### Crystals of three elements: calculated Fermi velocity and density of states near the Fermi level

Using CP2K, we computed the Fermi velocity and density of states near the Fermi level of 9 crystals of three elements at the LDA level. The results are listed in the table. Prior to these calculations, the crystal structures were relaxed with PBE+D3(BJ). The mean atomic mass listed in the table is not a calculated quantity but follows directly from the chemical formula.

| crystal | structure | mean Fermi velocity (×10⁵ m/s) | DOS within 0.2 eV of the Fermi level (states/eV per atom) | mean atomic mass (u) |
|---|---|---|---|---|
| MoAsI | R3m | 3.536 | 0.2 | 99 |
| In2BiSb | P4mm | 6.542 | 0.3 | 140 |
| CuSnO2 | P4mm | 3.486 | 0.4 | 54 |
| Fe2AsI | P4mm | 3.516 | 0.5 | 78 |
| Fe2PBr | P4mm | 2.817 | 0.6 | 56 |
| VTeSe | P3m1 | 2.956 | 0.7 | 86 |
| VSeS | P3m1 | 2.991 | 0.8 | 54 |
| CoSO | P3m1 | 1.888 | 1.0 | 36 |
| YInCl2 | R3m | 1.684 | 1.0 | 69 |

A higher Fermi velocity is, for most of the crystals, accompanied by a lower density of states near the Fermi level. Comparing VSeS and Fe2PBr shows a deviation from this behaviour, since VSeS combines a higher Fermi velocity (2.991 ×10⁵ m/s against 2.817 ×10⁵ m/s) with a density of states near the Fermi level that is higher (0.8 states/eV per atom against 0.6 states/eV per atom).